Formation energy, minimum direct gap, mean nearest-neighbour distance and density for a set of crystals of space group Immm

Each row of the table below is one of 16 crystals of space group Immm. The columns give the formation energy, minimum direct gap, mean nearest-neighbour distance and density, which we calculated with r2SCAN in VASP.

| crystal | formation energy (eV/atom) | minimum direct gap (eV) | mean nearest-neighbour distance (Å) | density (g/cm³) |
|---|---|---|---|---|
| Ge2PbTe3 | -0.1349 | 0.6 | 3.003 | 6.9 |
| Y2Se3 | -2.2035 | 2.2 | 2.850 | 4.7 |
| Pb5Se4S | -0.6768 | 0.7 | 3.051 | 7.9 |
| Hf2TiO6 | -3.5726 | 2.1 | 2.120 | 9.1 |
| CdPb2S3 | -0.6690 | 1.6 | 2.806 | 7.0 |
| TiSi3O8 | -2.9527 | 2.3 | 1.784 | 4.3 |
| ZnPb2S3 | -0.6040 | 1.5 | 2.681 | 6.9 |
| Y2In3N5 | -0.7723 | 0.8 | 2.353 | 7.3 |
| ScAl2N3 | -1.6260 | 2.7 | 2.040 | 4.1 |
| ZrTi2O6 | -3.2822 | 1.9 | 2.078 | 5.3 |
| Ca5Se4S | -2.3418 | 2.8 | 2.928 | 3.6 |
| Hf3SiO8 | -3.5364 | 3.3 | 1.908 | 8.6 |
| Y2Al3N5 | -1.3392 | 1.8 | 2.124 | 4.9 |
| Sr2PdO3 | -2.3213 | 0.9 | 2.176 | 6.0 |
| Mg5Zn2S7 | -1.3864 | 1.7 | 2.565 | 3.3 |
| Cs3HF2 | -1.9990 | 3.8 | 3.013 | 4.3 |

Of all the crystals, Ge2PbTe3 had the highest formation energy (-0.1349 eV/atom), while Hf2TiO6 had the lowest (-3.5726 eV/atom). Next we compared the formation energy with the minimum direct gap. Crystals with a higher formation energy mostly had a smaller minimum direct gap, though not in every case. The trend did not hold for every pair. Cs3HF2 had the higher formation energy (-1.9990 eV/atom against -3.5726 eV/atom), yet its minimum direct gap (3.8 eV) was larger than that of Hf2TiO6 (2.1 eV). ScAl2N3 was also an exception: its formation energy was higher than that of ZrTi2O6 (-1.6260 eV/atom against -3.2822 eV/atom), yet its minimum direct gap was larger (2.7 eV against 1.9 eV). It was also useful to average by group. For the 5 crystals that contain oxygen, the mean formation energy came to -3.1330 eV/atom, compared with -1.2503 eV/atom for the remaining crystals. Two crystals with nearly equal formation energy were Ca5Se4S and Sr2PdO3 (-2.3418 eV/atom and -2.3213 eV/atom). Even so, the minimum direct gap of Ca5Se4S was 2.8 eV and that of Sr2PdO3 was 0.9 eV.